Here we turn to 10 crystals of the NiAs type. Their mean nearest-neighbour distance, bulk modulus, density and lattice parameter c, as listed in the table, come from calculations with PBE performed in VASP.

| crystal | mean nearest-neighbour distance (Å) | bulk modulus (GPa) | density (g/cm³) | c (Å) |
|---|---|---|---|---|
| LaBi | 3.37 | 45.22 | 7.57 | 8.16 |
| GeTe | 3.03 | 46.85 | 5.99 | 7.30 |
| PbS | 3.01 | 53.07 | 7.28 | 7.33 |
| GaSb | 2.91 | 53.31 | 6.47 | 7.08 |
| AlAs | 2.65 | 82.68 | 4.55 | 5.98 |
| GaP | 2.59 | 85.11 | 4.82 | 6.12 |
| PdSi | 2.52 | 147.26 | 7.03 | 5.56 |
| NbAs | 2.64 | 158.07 | 7.89 | 7.05 |
| NiSi | 2.36 | 163.96 | 5.60 | 4.82 |
| PtSi | 2.54 | 180.56 | 11.49 | 5.33 |

The table shows a general tendency for the lattice parameter c to rise with the mean nearest-neighbour distance, even if individual crystals depart from it. The tendency is not without exceptions. Thus GeTe has a larger mean nearest-neighbour distance than PbS (3.03 Å against 3.01 Å), yet its lattice parameter c is smaller: 7.30 Å compared with 7.33 Å. The largest lattice parameter c in the table, 8.16 Å, belongs to LaBi, whereas NiSi has the smallest, 4.82 Å.